Maximum shift of a host atom, gap between filled and empty levels, outward shift of the neighbours and defect formation energy of point defects in crystals that contain magnesium

Unnamed-code calculations with r2SCAN gave the maximum shift of a host atom, gap between filled and empty levels, outward shift of the neighbours and defect formation energy of the 16 point defects in crystals that contain magnesium tabulated below.

```
crystal     crystal structure                                             defect  max. shift of a host atom (Å)  gap between filled and empty levels (eV)  mean outward shift of neighbours (Å)  defect formation energy (eV)
Mg3AlGaO6                 R3m                       Ga vacancy, cell of 43 atoms                          0.365                                      0.00                                 0.109                           9.3
MgSiO3                    R3c                Si-on-Mg antisite, cell of 40 atoms                          0.210                                      2.79                                 0.056                           6.6
MgZnSiO4                 Imma                       Zn vacancy, cell of 27 atoms                          0.137                                      0.00                                 0.089                           5.4
MgZnO2                 Pmc2_1          O vacancy (site 1 of 2), cell of 31 atoms                          0.263                                      2.63                                -0.088                           5.2
Mg2Zn5O7                  R3m          O vacancy (site 6 of 7), cell of 41 atoms                          0.177                                      1.17                                -0.131                           4.7
MgZn2O3                  Pmm2          O vacancy (site 2 of 4), cell of 23 atoms                          0.275                                      1.91                                -0.137                           4.6
Mg6NiO8                 Fm-3m                Ni-on-Mg antisite, cell of 30 atoms                          0.012                                      0.94                                 0.001                           3.6
Mg2SnS3                  Immm          S vacancy (site 2 of 2), cell of 29 atoms                          0.462                                      0.50                                -0.078                           3.4
Mg2ZnO3                 P-3m1                Zn-on-Mg antisite, cell of 24 atoms                          0.025                                      3.41                                 0.022                           2.9
Mg3Zn2O5               I4/mmm  Zn-on-Mg antisite (site 2 of 2), cell of 50 atoms                          0.025                                      2.82                                 0.025                           2.8
NaMgBO3                  C2/c                Mg-on-Na antisite, cell of 36 atoms                          0.282                                      0.00                                -0.093                           2.8
MgZn6Te7                  R3m         Zn vacancy (site 5 of 6), cell of 41 atoms                          0.142                                      0.00                                -0.126                           2.7
MgZn3Hg2S6                 Cm          S vacancy (site 5 of 6), cell of 23 atoms                          0.751                                      1.55                                -0.158                           1.9
MgTiO3                      –         Ti-on-Mg antisite, sheet, cell of 30 atoms                          0.146                                      0.00                                -0.106                           0.7
MgGaInTe4                 I-4                Ga-on-In antisite, cell of 35 atoms                          0.162                                      1.82                                -0.159                           0.2
MgZnCdTe3                P3m1                Zn-on-Cd antisite, cell of 24 atoms                          0.151                                      1.59                                -0.139                           0.0
```

Crystals with a higher defect formation energy mostly have a larger outward shift of the neighbours. The tendency fails for the O vacancy in Mg2Zn5O7 compared with the Zn-on-Mg antisite in Mg3Zn2O5: defect formation energy 4.7 eV against 2.8 eV, yet outward shift of the neighbours -0.131 Å against 0.025 Å, so its outward shift of the neighbours is smaller despite its higher defect formation energy. The Ga vacancy in Mg3AlGaO6 has the largest outward shift of the neighbours in the table (0.109 Å), the Ga-on-In antisite in MgGaInTe4 the smallest outward shift of the neighbours (-0.159 Å). The 11 crystals that contain oxygen have a mean outward shift of the neighbours of -0.023 Å, the others one of -0.132 Å.

Only neutral defects are considered, and atoms are exchanged with the pure elements in computing their energies.